The table below lists the density of states near the Fermi level and change in volume per atom of 15 point defects in crystals that contain tantalum, calculated with r2SCAN in VASP.

| crystal | crystal structure | defect | DOS within 0.4 eV of the Fermi level (states/eV per atom) | change in volume (%) |
|---|---|---|---|---|
| Ta2W4CN5 | Cm | 20% O | 0.302 | 2.44 |
| TiTaW2 | P-3m1 | 16.7% Hf | 0.950 | 1.09 |
| KLaTa2O6 | Fm-3m | 16.7% F | 0.331 | 2.84 |
| TaNb3N4 | Cm | P-doped, cell of 24 atoms | 0.129 | 4.04 |
| TaSiAs | P4/nmm | Hf-doped, cell of 24 atoms | 0.234 | 1.03 |
| Ta4Nb2N3 | C2/m | 8.33% Sb | 0.378 | 1.71 |
| TaVN2 | P-6 | 11.1% Nb | 0.216 | −0.07 |
| TaN | WC type | 5.56% Nb | 0.040 | 0.01 |
| TaIrO4 | Pmn2_1 | 25% Sb | 0.266 | 2.63 |
| TiTa2Si3Ge3 | C2 | 25% Hf | 0.269 | 1.70 |
| TiTa2Nb3N6 | P3m1 | 4.17% Cl | 0.214 | 1.82 |
| Ta3NbC2 | P2/m | 25% B | 0.406 | 1.40 |
| TaW3Si7Ge | Cm | 16.7% Ti | 0.224 | 0.52 |
| Ta3Nb3B4C2 | P-3m1 | Cl-doped, cell of 36 atoms | 0.264 | 3.35 |
| TiTaWN3 | P3m1 | O-doped, cell of 24 atoms | 0.235 | 0.37 |

Of all entries, TiTaW2 with 16.7% Hf had the highest density of states near the Fermi level (0.950 states/eV per atom) and TaN with 5.56% Nb the lowest (0.040 states/eV per atom). Sorting the entries by density of states near the Fermi level did not bring any order into the change in volume per atom.